The table lists formation energy and mean nearest-neighbour distance for 20 crystals that contain tungsten. All values were calculated with PBE in VASP 6.6.1.

\begin{tabular}{lrrr}
\hline
crystal & structure & formation energy (eV/atom) & mean nearest-neighbour distance (Å) \\
\hline
HfWC2 & Imma & -0.4566 & 2.23 \\
Ta2WC3 & P-3m1 & -0.3532 & 2.22 \\
WMoO6 & P4/mmm & -2.0116 & 1.91 \\
TaWMo2Si4Ge4 & Imm2 & -0.2245 & 2.67 \\
CrWN2 & Imm2 & -0.3724 & 2.07 \\
TaNiWMo & F-43m & 0.0734 & 2.71 \\
TiWN2 & P-6 & -0.9902 & 2.03 \\
Hf3WO8 & Amm2 & -2.9391 & 2.06 \\
In6WO12 & R-3 & -1.6840 & 2.04 \\
W2MoSi3Ge3 & Cm & -0.1675 & 2.62 \\
KSrNbWO6 & F-43m & -2.5204 & 2.16 \\
TiWCN & R3m & -0.6881 & 2.14 \\
Ta2W4CN5 & P3m1 & -0.3776 & 2.20 \\
WTeO6 & P4/mmm & -1.4028 & 1.91 \\
Ti3WO8 & Cmmm & -2.7346 & 1.97 \\
CoWSi & Pnma & -0.3871 & 2.36 \\
TiTaWC3 & I4mm & -0.5159 & 2.14 \\
NbW2C3 & Immm & -0.0663 & 2.19 \\
TaWB4 & P-6m2 & -0.4946 & 1.95 \\
Co3Pt2W5 & P4/mmm & -0.0514 & 2.64 \\
\hline
\end{tabular}

The formation energy and the mean nearest-neighbour distance tend to increase together in this table. An exception: TaWB4 has a higher formation energy than KSrNbWO6 (-0.4946 eV/atom against -2.5204 eV/atom), yet its mean nearest-neighbour distance of 1.95 Å is smaller than the 2.16 Å of KSrNbWO6. The same happens for WTeO6 and Hf3WO8. Of the two, WTeO6 has the higher formation energy (-1.4028 eV/atom vs. -2.9391 eV/atom). Its mean nearest-neighbour distance is still smaller (1.91 Å vs. 2.06 Å).